MACE-MPA-0 calculations in MACE 0.3.16 gave the surface energy and mean nearest-neighbour distance listed here for 7 films with (010) faces.

```
crystal	crystal structure	film	surface energy (J/m²)	mean nearest-neighbour distance (Å)
NbW4(010)	Fmmm	4.5 Å	2.9	2.6557
Ta3CN2(010)	Amm2	9.2 Å	2.3	2.0534
TiSi2(010)	Fddd	8.2 Å	2.0	2.5313
TiGe2(010)	Fddd	10.7 Å	1.4	2.6328
Ca2CuO3(010)	Immm	3.8 Å	1.0	2.0412
LiBi2(010)	Cmcm	7.6 Å	0.4	3.0258
Cd4PbS5(010)	C2/m	7.8 Å	0.3	2.5643
```

In this table, surface energy and mean nearest-neighbour distance show no clear relation. LiBi2(010) has the largest mean nearest-neighbour distance in the table, 3.0258 Å, and Ca2CuO3(010) the smallest, 2.0412 Å.